Calculations with revTPSS, run in VASP 6.6.1, provide the band gaps of the 10 crystals of space group R32 in the table below. The structures used here were not relaxed with the same method. They had been relaxed with PBEsol first. Do not count the mean atomic mass among the results. You can work it out from the formula.

```
crystal     band gap (eV)  mean atomic mass (u)
Al3GaO6             4.874                    25
LaSc3B4O12          4.660                    25
SrY2B2O7            4.208                    33
LaCo3B4O12          1.145                    28
LaFe3B4O12          0.844                    27
Ni3Se2              0.000                    67
CaHfFe2O6           0.000                    43
HfFe2PbO6           0.000                    59
Zr3Mo3Si2           0.000                    77
BaHfFe2O6           0.000                    52
```

Now compare band gap and mean atomic mass. Crystals with a larger band gap mostly have a lower mean atomic mass. This is a tendency, not a strict rule. Not every pair follows the trend. For SrY2B2O7 the band gap is 4.208 eV and the mean atomic mass is 33 u. For LaFe3B4O12 they are 0.844 eV and 27 u. So SrY2B2O7 has the larger band gap, but its mean atomic mass is higher.